Crystals that contain silicon compared by degree of spin polarisation near the Fermi level and density

We calculate the degree of spin polarisation near the Fermi level and density of 17 crystals that contain silicon with PBEsol in VASP 6.6.1 and collect the values in the table below. The formula alone fixes the mean atomic mass, so it is not a calculated result.

```
crystal      structure  degree of spin polarisation (%)  density (g/cm³)  mean atomic mass (u)
Co2PdPt3Si3       Amm2                               69             12.3                 99.31
TaFeSi2Pb2        C2/m                               25             10.7                117.89
CoRu5Si2Ge        Amm2                               13              9.8                 77.01
GdRu3Si2        P6/mmm                               10              9.0                 86.11
HfMnSi2         Pmn2_1                               52              8.6                 72.40
CoRu3Si3Ge          Pm                                0              8.2                 64.88
V2NiIrSi2          R3m                               78              7.9                 68.16
Fe2NiSi          F-43m                               50              7.6                 49.62
Fe3Si            Pm-3n                                1              7.4                 48.91
VNi2PtSi4           Pm                                2              7.3                 59.47
CeCoSi          P4/nmm                               77              7.2                 75.71
Fe2Si         P6_3/mmc                               39              7.1                 46.59
V2NiPdSi2          R3m                               20              6.2                 53.86
CdFe2SiO6        P-3m1                               60              5.5                 34.82
TiMnSi2           P2_1                                5              5.1                 39.74
TiSiN           Pmn2_1                               13              4.2                 29.99
VSi4C5             R3m                               33              3.5                 22.33
```

Knowing the mean atomic mass tells us little about the degree of spin polarisation near the Fermi level here. Of all entries, V2NiIrSi2 reaches the highest degree of spin polarisation near the Fermi level (78 %), while CoRu3Si3Ge stays at the lowest (0 %).